### Table of surface energy and mean nearest-neighbour distance: films that contain iron

This table holds calculated surface energy and mean nearest-neighbour distance for 19 films that contain iron. The method is PET-OMat-S, and the program is UPET.

```
crystal          crystal structure    film  surface energy (J/m²)  mean nearest-neighbour distance (Å)
GaFe(110)                CsCl type   8.1 Å                   0.93                               2.5573
LaFeSi(100)                 P4/nmm  16.2 Å                   1.20                               2.4920
NbFe6Ge6(10-11)             P6/mmm   7.7 Å                   1.28                               2.4613
FePd(10-10)              NiAs type   6.9 Å                   1.55                               2.5815
Al2Fe(110)                  I4/mmm  10.5 Å                   1.69                               2.4764
FeNi4Pd2(100)                 C2/m   8.5 Å                   2.02                               2.4873
Fe2NiRu(110)                P4/mmm   4.2 Å                   2.06                               2.4245
MnFe2Ni3(001)                 P2/m  12.2 Å                   2.12                               2.4762
MnFeNi2(110)                P4/mmm   7.4 Å                   2.15                               2.4848
CrFeNiCu(110)                 P4mm   3.4 Å                   2.21                               2.3693
MnFeP2(010)                 Pmn2_1   5.2 Å                   2.26                               2.2707
Fe3Ni(111)              Cu3Au type  10.0 Å                   2.26                               2.4494
FeRu3(0001)               P6_3/mmc  10.4 Å                   2.35                               2.5239
Fe2Ni(001)                    Cmcm   5.1 Å                   2.41                               2.4437
Fe2CoNiB2(110)                Fmm2   5.3 Å                   2.51                               2.0380
MnFe3(110)                  P4/mmm   5.9 Å                   2.52                               2.4193
Fe4Ni(001)                  I4/mmm  21.3 Å                   2.56                               2.4555
CrFe4(100)                    C2/m   5.7 Å                   2.74                               2.3567
FeNiB2(010)                 P2_1/m   6.0 Å                   2.81                               1.9158
```

The mean nearest-neighbour distance is largest for FePd(10-10), at 2.5815 Å, and smallest for FeNiB2(010), at 1.9158 Å. By and large, the crystals with the larger mean nearest-neighbour distance are those with the lower surface energy. FeRu3(0001) and NbFe6Ge6(10-11) break the pattern. The mean nearest-neighbour distance of FeRu3(0001) is larger (2.5239 Å against 2.4613 Å), but its surface energy is higher (2.35 J/m² against 1.28 J/m²). The tendency also fails for Fe4Ni(001) and MnFeP2(010). Although the mean nearest-neighbour distance of Fe4Ni(001) is larger (2.4555 Å against 2.2707 Å), its surface energy is higher (2.56 J/m² against 2.26 J/m²).